### Crystals of space group P-4m2: degree of spin polarisation near the Fermi level and net spin moment per atom

Each row is one of 12 crystals of space group P-4m2. The columns give the degree of spin polarisation near the Fermi level and net spin moment per atom. These were calculated in SIESTA 5.4.2 with PBEsol. Before these calculations, the structures were relaxed with PBE.

```
crystal,degree of spin polarisation (%),net moment per atom (μB)
TiTaO4,85.2,0.2
TiNbO4,84.8,0.1
Fe2Ni3Au3,76.8,1.0
Fe2Co3Ni3,59.8,1.5
Fe2CuAuBi2,56.5,0.9
Fe2Ni3Pt3,55.8,1.2
MnFeNi3Pd3,54.5,1.2
MnCo4Ni3,44.4,1.4
MnCoPd3Pt3,34.8,0.9
V3C2F,16.8,0.3
Ca2FeMoBi4,16.8,0.3
Mn3Fe3Sn2N2,2.3,1.1
```

Knowing the degree of spin polarisation near the Fermi level does not help to predict the net spin moment per atom in this set. The largest value of the degree of spin polarisation near the Fermi level is 85.2 %, for TiTaO4. The smallest is 2.3 %, for Mn3Fe3Sn2N2.